# Calculated elastic constant C12, longitudinal speed of sound and elastic constant C44 for crystals that contain oxygen

The table below covers 17 crystals that contain oxygen and gives the elastic constant C12, longitudinal speed of sound and elastic constant C44 of each. HSE06 calculations in VASP 6.6.1 supply every value.

```
crystal           structure  C12 (GPa)  longitudinal speed of sound (km/s)  C44 (GPa)
MgAl2O4              spinel      162.0                                 9.8      154.0
GaBiSO6                P312      157.5                                 6.4       80.4
MgGa2O4              spinel      154.8                                 7.6      122.8
Y2O3                  P-3m1      149.3                                 6.2       87.2
GaWBiO6                P312      135.3                                 5.4       68.0
GaBiTeO6               P312      130.8                                 5.8       75.8
Bi2O3                 P-3m1      124.9                                 4.1       41.6
ZnO                wurtzite      120.8                                 6.1       42.4
Ca2NbAlO6             Fm-3m      117.0                                 8.9      113.8
SrTiO3     cubic perovskite      111.2                                 8.4      126.1
TaAgO3     cubic perovskite      107.3                                 6.4       72.9
Ba2HfTiO6              P4mm       94.9                                 6.4      106.2
SiGeSn2O8             I-4m2       88.0                                 7.5       73.8
Ba2TiSnO6              P4mm       83.5                                 6.5      107.3
Sr2LuFeO6             Fm-3m       79.5                                 6.3       64.5
SnO2                  I-42d        1.9                                 2.9        8.0
SiO2                  I-42d      -46.9                                 5.7       23.4
```

Crystals with a higher elastic constant C44 mostly have a higher longitudinal speed of sound as well. The tendency does not hold for Y2O3 and TaAgO3. Although Y2O3 has a higher elastic constant C44 (87.2 GPa, against 72.9 GPa for TaAgO3), its longitudinal speed of sound of 6.2 km/s is lower than the 6.4 km/s of TaAgO3. SnO2 shows the lowest longitudinal speed of sound (2.9 km/s), while MgAl2O4 shows the highest (9.8 km/s).